**Calculated change in volume per atom, distance to the site's neighbours and substitution energy of point defects in crystals that contain cadmium**

This table covers 11 point defects in crystals that contain cadmium. For each, it gives the change in volume per atom, distance to the site's neighbours and substitution energy, calculated with PET-OMat-S in UPET.

<table>
<tr><th>crystal</th><th>crystal structure</th><th>defect</th><th>change in volume (%)</th><th>mean distance to neighbours (Å)</th><th>substitution energy (eV)</th></tr>
<tr><td>MgCdSn2P4</td><td>I-4</td><td>Sb-doped, cell of 32 atoms</td><td>1.73</td><td>2.7437</td><td>1.8</td></tr>
<tr><td>Mg2Cd3Te3Se2</td><td>Cm</td><td>Bi-doped, cell of 30 atoms</td><td>0.79</td><td>2.8417</td><td>1.9</td></tr>
<tr><td>MgZnCd3Te5</td><td>R3m</td><td>Bi-doped, cell of 30 atoms</td><td>0.76</td><td>2.8299</td><td>2.3</td></tr>
<tr><td>CdGeO3</td><td>R-3c</td><td>Ga-doped, cell of 40 atoms</td><td>0.70</td><td>2.0171</td><td>0.2</td></tr>
<tr><td>CdSe</td><td>wurtzite</td><td>As-doped, cell of 36 atoms</td><td>0.21</td><td>2.5923</td><td>1.6</td></tr>
<tr><td>Ti2ZnCdO6</td><td>R3</td><td>Cu-doped, cell of 40 atoms</td><td>0.11</td><td>2.2095</td><td>2.2</td></tr>
<tr><td>VInCd2As4</td><td>I-4</td><td>Mg-doped, cell of 32 atoms</td><td>-0.36</td><td>2.6556</td><td>-0.7</td></tr>
<tr><td>CdSiO3</td><td>R32</td><td>Li-doped, cell of 40 atoms</td><td>-1.35</td><td>1.9046</td><td>-2.2</td></tr>
<tr><td>K4CdAs2</td><td>R-3m</td><td>Sr-doped, cell of 28 atoms</td><td>-1.40</td><td>3.7317</td><td>-0.7</td></tr>
<tr><td>CdO</td><td>zinc blende</td><td>Ga-doped, cell of 32 atoms</td><td>-2.11</td><td>1.9100</td><td>-2.1</td></tr>
<tr><td>CdAl2O4</td><td>spinel</td><td>Li-doped, cell of 28 atoms</td><td>-2.61</td><td>2.0226</td><td>-0.5</td></tr>
</table>

Bi-doped MgZnCd3Te5 has the highest substitution energy, 2.3 eV. Li-doped CdSiO3 has the lowest substitution energy, -2.2 eV. In most cases, a higher substitution energy goes with a larger change in volume per atom.

An exception is Li-doped CdAl2O4. Its substitution energy of -0.5 eV is higher than the -2.2 eV of Li-doped CdSiO3. Its change in volume per atom of -2.61 % is smaller than the -1.35 % of Li-doped CdSiO3. Bi-doped MgZnCd3Te5 and Sb-doped MgCdSn2P4 also break the trend. Bi-doped MgZnCd3Te5 has the higher substitution energy (2.3 eV vs. 1.8 eV), yet its change in volume per atom is smaller than that of Sb-doped MgCdSn2P4 (0.76 % vs. 1.73 %). The mean substitution energy is 2.0 eV among the 3 crystals that contain magnesium and -0.3 eV among the remaining ones. Only neutral defects are considered. The pure elements serve as the reservoirs for exchanged atoms.